**Calculated formation energy and density of crystals of space group C2/m**

Using PET-MAD-S 1.6 as implemented in UPET, the formation energy and density of 12 crystals of space group C2/m were calculated. The results are shown below. The mean atomic mass is taken from the formula of each crystal, not from the calculations.

```
crystal    formation energy (eV/atom)  mean atomic mass (u)  density (g/cm³)
YScGaN3                        -1.388                  40.9            5.655
Ga4Ru3                         -0.043                  83.2            8.489
CuSbS2                         -0.169                  62.4            5.478
YScInN3                        -1.366                  48.5            6.243
YScAlN3                        -1.698                  33.8            4.851
Sc4AlN5                        -2.021                  27.7            4.296
K2SiPbTe4                      -0.548                 103.0            5.092
Y3Ga2N5                        -1.172                  47.6            6.030
YSc2N3                         -2.089                  36.8            4.897
ZrHfN2                         -1.953                  74.4           10.493
Li3Os4Si3                      -0.121                  86.6           11.852
SnPb3Te4                       -0.464                 156.3            7.526
```

Of all entries, YSc2N3 has the lowest formation energy at -2.089 eV/atom, and Ga4Ru3 the highest at -0.043 eV/atom. In general, the mean atomic mass tends to be higher where the formation energy is higher, though not in every case. For Ga4Ru3 (formation energy -0.043 eV/atom, mean atomic mass 83.2 u) and SnPb3Te4 (formation energy -0.464 eV/atom, mean atomic mass 156.3 u), the tendency fails: the higher formation energy belongs to Ga4Ru3, yet its mean atomic mass is lower. The 7 crystals that contain nitrogen have a mean formation energy of -1.670 eV/atom, and the others one of -0.269 eV/atom. The series YScAlN3 -1.698 eV/atom, YScGaN3 -1.388 eV/atom, YScInN3 -1.366 eV/atom replaces one element by the next heavier one in its group, and the formation energy increases each time.